## Comparing density of states near the Fermi level, change in volume per atom and distance to the site's neighbours among point defects in crystals that contain zirconium

In this example we consider 17 point defects in crystals that contain zirconium. For each of them the density of states near the Fermi level, change in volume per atom and distance to the site's neighbours were calculated at the r2SCAN level using GPAW, and the results are collected in the following table.

```
crystal,crystal structure,defect,DOS within 0.4 eV of the Fermi level (states/eV per atom),change in volume (%),mean distance to neighbours (Å)
Zr,hcp,6.25% Hf,0.95,-0.3,3.20
ZrW2,cubic Laves,25% Sc,0.55,-0.3,3.19
Zr4Ti4N5,P-4m2,20% C,0.55,1.3,2.22
ZrHfCo4Si4,P4/mmm,12.5% Ge,0.50,1.0,2.30
ZrCo2Si2,I4/mmm,"Hf-doped, cell of 25 atoms",0.49,-0.3,2.96
Zr2N,rutile,25% O,0.45,-0.3,2.29
LaZr3Si4,Pm,"16.7% Nb, −0.75% biaxial strain in the (001) plane",0.40,-1.3,2.77
ZrTi3N4,Cmmm,25% O,0.37,1.2,2.27
Zr2HfTiN4,P4/mmm,25% W,0.35,-2.3,2.23
Zr2HfTiSi4,Pm,25% Nb,0.34,-1.9,2.71
Zr2HfN3,P-3m1,25% Nb,0.32,-1.8,2.26
ZrCuSiAs,P4/nmm,25% Ni,0.32,-1.2,2.70
Zr5TiN6,P-6m2,20% Nb,0.31,-2.3,2.23
ZrTi2CN2,P3m1,25% B,0.30,3.2,2.24
ZrHf4NbN6,P3m1,25% Pb,0.28,13.3,3.12
Zr2HfMoB8,Pmmm,25% Ta,0.25,-1.5,2.50
ZrHfCN,R3m,25% O,0.24,0.1,2.37
```

Of the crystals in the table, Zr with 6.25% Hf has the largest distance to the site's neighbours, 3.20 Å, and Zr4Ti4N5 with 20% C has the smallest, 2.22 Å. If we compare density of states near the Fermi level and distance to the site's neighbours, no consistent pattern emerges in this set.